The elastic constants C44 of crystals of two elements from calculation

Using GPAW, I obtained the elastic constants C44 of 16 crystals of two elements at the PBEsol level. These calculated values are listed in the table. I obtained the mean atomic mass from the chemical formula alone, not from the calculations.

| crystal | C44 (GPa) | mean atomic mass (u) |
|---|---|---|
| LiAu3 (Cu3Au type) | 46 | 149.5 |
| Ba3Ge2 (P4_32_12) | 22 | 111.5 |
| TaS (I4_1md) | 109 | 106.5 |
| GeSn (wurtzite) | 26 | 95.7 |
| CaCd3 (Cu3Au type) | 28 | 94.3 |
| Sn5C3 (P-43m) | 43 | 78.7 |
| MgTe (wurtzite) | 10 | 76.0 |
| SiSn (wurtzite) | 31 | 73.4 |
| ZrV (CsCl type) | 32 | 71.1 |
| MgSe (wurtzite) | 14 | 51.6 |
| SrSi2 (P4_132) | 47 | 47.9 |
| GeC (rock salt) | 136 | 42.3 |
| NiSi2 (fluorite) | 74 | 38.3 |
| Al3Cu (P-3m1) | 41 | 36.1 |
| MgS (wurtzite) | 18 | 28.2 |
| Li3As (Cu3Au type) | 24 | 23.9 |

In this table I find no clear relation between the mean atomic mass and the elastic constant C44.